Below are 8 point defects in crystals that contain molybdenum. For each, the maximum gap near the Fermi level and outward shift of the neighbours were calculated. The calculations used rev-vdW-DF2 in CP2K 2026.2.

| crystal | crystal structure | defect | max. gap near the Fermi level (eV) | mean outward shift of neighbours (Å) |
|---|---|---|---|---|
| WMoTe4 | P-6m2 | Mo-on-W antisite, cell of 24 atoms | 0.755 | 0.001 |
| WMoS4 | P-6m2 | S vacancy (next to 3 W), cell of 23 atoms | 0.481 | −0.044 |
| W3MoSe6S2 | Cm | Se-on-S antisite (site 2 of 2), cell of 24 atoms | 0.889 | 0.032 |
| WMoSe4 | P-6m2 | W-on-Se antisite (next to 3 W), cell of 24 atoms | 0.446 | −0.164 |
| WMoTe2Se2 | P-6m2 | W-on-Mo antisite, cell of 24 atoms | 0.650 | 0.001 |
| W3MoS8 | Pmm2 | S vacancy (site 1 of 4), cell of 23 atoms | 0.453 | −0.043 |
| W2Mo2SeS7 | Pm | W-on-Mo antisite (next to 5 S and 1 Se), cell of 24 atoms | 0.875 | −0.006 |
| WMoSe3S | P3m1 | Se vacancy (site 3 of 3), cell of 23 atoms | 0.310 | −0.065 |

The maximum gap near the Fermi level ranges from 0.310 eV for the Se vacancy in WMoSe3S to 0.889 eV for the Se-on-S antisite in W3MoSe6S2. Crystals with a larger outward shift of the neighbours mostly have a larger maximum gap near the Fermi level as well. The W-on-Mo antisite in WMoTe2Se2 and the W-on-Mo antisite in W2Mo2SeS7 break the tendency. With 0.001 Å, the outward shift of the neighbours of the W-on-Mo antisite in WMoTe2Se2 is larger than the −0.006 Å of the W-on-Mo antisite in W2Mo2SeS7. Its maximum gap near the Fermi level, 0.650 eV, is smaller than the 0.875 eV of the W-on-Mo antisite in W2Mo2SeS7.